Computed values for point defects in crystals that contain nitrogen: defect formation energy, gap between filled and empty levels and outward shift of the neighbours

This table gives calculated values of the defect formation energy, gap between filled and empty levels and outward shift of the neighbours for 10 point defects in crystals that contain nitrogen. The calculations were carried out with r2SCAN in the unnamed plane-wave code.

```
crystal,crystal structure,defect,defect formation energy (eV),gap between filled and empty levels (eV),mean outward shift of neighbours (Å)
Sc4Al3InN8,C2/m,"N vacancy (next to 4 Al and 2 Sc), cell of 47 atoms",4.1,0.0,0.08
GaInN2,P3m1,"N vacancy (next to 3 Ga and 1 In), cell of 35 atoms",2.9,0.0,0.04
Si5GeN8,Pm,"N vacancy (site 3 of 8), cell of 27 atoms",3.8,0.0,-0.07
Ga4PN3,P-43m,"N-on-P antisite, cell of 64 atoms",-1.6,0.3,-0.24
Hf3Ti3N4O6,Amm2,"O vacancy (next to 4 Ti), cell of 47 atoms",5.3,0.5,0.08
SiGe4SnN8,I-4,"Ge vacancy, cell of 27 atoms",7.7,0.5,0.07
AlGa3In2N6,P3m1,"Al-on-In antisite (site 2 of 2), cell of 36 atoms",-3.6,1.1,-0.21
Sc3In2N5,Immm,"In-on-Sc antisite (site 2 of 2), cell of 30 atoms",4.8,1.8,0.05
Al2GaInN4,P-42m,"Ga-on-In antisite, cell of 32 atoms",-1.5,2.4,-0.15
Al5GaN6,Cm,"Ga-on-Al antisite (site 3 of 5), cell of 36 atoms",2.0,4.2,0.05
```

If the table is divided into the 5 crystals that contain gallium and the others, the mean outward shift of the neighbours of the two groups is -0.10 Å and 0.04 Å respectively. In general, the outward shift of the neighbours is larger where the defect formation energy is higher, with some exceptions. The comparison of the N vacancy in Si5GeN8 with the Ga-on-Al antisite in Al5GaN6 runs against this pattern. Although the N vacancy in Si5GeN8 has a higher defect formation energy (3.8 eV versus 2.0 eV), its outward shift of the neighbours of -0.07 Å is smaller than that of the Ga-on-Al antisite in Al5GaN6 (0.05 Å).

The defects are neutral, and their energies refer to atoms exchanged with the pure elements.